**Values of mean nearest-neighbour distance, minimum optical phonon frequency and density for crystals of space group P4/mmm that contain nickel**

This table covers 9 crystals of space group P4/mmm that contain nickel. For each it gives mean nearest-neighbour distance, minimum optical phonon frequency and density, as calculated with SevenNet-0 using SevenNet 0.13.0.

| crystal | mean nearest-neighbour distance (Å) | min. optical phonon at Γ (cm⁻¹) | density (g/cm³) |
|---|---|---|---|
| Ca2VNiO6 | 2.0174 | −206.65 | 4.27 |
| Co6NiPt | 2.4890 | 97.28 | 10.93 |
| MnCoNi6 | 2.4891 | 132.26 | 8.77 |
| NiPt | 2.6410 | 141.26 | 15.74 |
| LaYNi2O6 | 2.0553 | −132.47 | 6.61 |
| MnFe2NiPt2 | 2.5824 | 54.66 | 13.76 |
| FeNi6Pt | 2.4924 | 102.80 | 10.84 |
| NiAg | 2.7155 | 132.74 | 9.74 |
| CoNi | 2.4631 | 177.54 | 9.03 |

At 15.74 g/cm³, the density of NiPt is the highest here. The density of Ca2VNiO6, 4.27 g/cm³, is the lowest. A larger mean nearest-neighbour distance goes with a higher density in most cases here. One exception is NiAg against Co6NiPt. NiAg has the larger mean nearest-neighbour distance (2.7155 Å against 2.4890 Å), but its density is lower: 9.74 g/cm³ against 10.93 g/cm³. The table can be split by whether the crystals contain platinum. The 4 that do have a mean density of 12.82 g/cm³. The others have a mean of 7.68 g/cm³. The table lists imaginary frequencies as negative numbers. Where one appears, the structure is not stable in this form. Some of these crystals exist only on paper. Calculations of this kind do not show which ones can be made.